**Table of layer spacing, band gap and energy above the bulk for sheets that contain tellurium**

With PBE+D4 in CP2K 2026.2, we calculate the layer spacing, band gap and energy above the bulk of 7 sheets that contain tellurium and list them below.

```
crystal           form  layer spacing (Å)  band gap (eV)  energy above the bulk (J/m²)
Ga2TeSe       3 layers              8.128           0.85                          0.36
BiSbTe3       2 layers             10.108           0.42                          0.43
GaSbTeSe2     3 layers              9.425           0.00                          0.52
Bi2SbAsTe5Se  2 layers              9.952           0.36                          0.45
Bi2Sb2Te3Se3  2 layers              9.901           0.29                          0.44
Bi3SbTe6      2 layers             10.167           0.53                          0.46
In2Te3        3 layers              9.483           0.00                          0.54
```

Crystals with a larger band gap mostly have a lower energy above the bulk. The tendency fails for Bi3SbTe6 against Bi2Sb2Te3Se3: the band gap of Bi3SbTe6 is larger (0.53 eV versus 0.29 eV), and still its energy above the bulk is higher (0.46 J/m² versus 0.44 J/m²).